**Current results on maximum atomic spin moments for crystals that contain ruthenium**

I have now computed maximum atomic spin moments for 13 crystals that contain ruthenium with r2SCAN+rVV10, running VASP 6.6.1, and the results are collected in the following table. The starting point was a set of structures relaxed earlier with r2SCAN. Unlike the other columns, the mean atomic mass needs no calculation beyond the formula.

| crystal | max. spin moment of an atom (μB) | mean atomic mass (u) |
|---|---|---|
| FeRuBi2O6 (C2/m) | 4.00 | 67.1 |
| Co3RhRu (Cm) | 2.07 | 76.2 |
| TiV2RuO6 (R3) | 1.88 | 34.7 |
| CoRu7 (P-6m2) | 1.76 | 95.8 |
| V2IrRuO6 (R3) | 1.71 | 49.1 |
| Al8FeRuOs2 (Pm) | 1.63 | 62.8 |
| Sr3Ti2RuO9 (P4/mmm) | 1.45 | 40.2 |
| SrRuO3 (I4/mcm) | 1.43 | 47.3 |
| SrRuO3 (Pnma) | 1.43 | 47.3 |
| Al4CoPtRu2 (Cmmm) | 0.87 | 70.5 |
| TaRuPb2O6 (P4/mmm) | 0.78 | 79.2 |
| Ru3Pb2Se2 (R-3m) | 0.64 | 125.1 |
| TiRu2BiO6 (R3) | 0.54 | 55.5 |

Knowing the mean atomic mass of a crystal here tells me little about its maximum atomic spin moment. Among these results, TiRu2BiO6 has the smallest maximum atomic spin moment (0.54 μB) and FeRuBi2O6 the largest maximum atomic spin moment (4.00 μB).